**Films that contain indium: ionisation energy, minimum direct gap and electron affinity**

I calculated the ionisation energy, minimum direct gap and electron affinity of 11 films that contain indium with RPBE+D3, using GPAW, and the values are collected in the table below. The structures themselves come from an earlier relaxation with PBEsol.

```
crystal,crystal structure,film,ionisation energy (eV),minimum direct gap (eV),electron affinity (eV)
GaInAsN(11-20),P3m1,7.5 Å,4.97,0.668,4.308
Al2In2PN3(010),Cm,8.8 Å,5.14,0.961,4.183
GaIn2Sb3(11-20),P3m1,6.8 Å,4.35,0.576,4.172
GaInSbN(11-20),P3m1,7.7 Å,4.29,0.383,4.069
In3Au2I5(001),–,"12 Å, Au at the surface",5.13,1.296,3.958
InP(110),–,"8 Å, P at the surface",5.16,1.397,3.764
In2SbP(110),–,"8 Å, Sb at the surface",4.14,0.795,3.569
InAs(110),zinc blende,4.3 Å,4.98,1.615,3.377
InI(001),–,"12 Å, In at the surface",4.81,1.543,3.269
In3Tl2I5(001),–,"12 Å, Tl at the surface",4.68,1.652,3.102
K2In3I5(001),–,"12 Å, K at the surface",4.04,2.144,1.905
```

There is a loose tendency for crystals with a larger minimum direct gap to have a smaller electron affinity. GaInAsN(11-20) and GaInSbN(11-20) don't fit the trend. Although GaInAsN(11-20) has the larger minimum direct gap (0.668 eV versus 0.383 eV), its electron affinity is larger: 4.308 eV against 4.069 eV.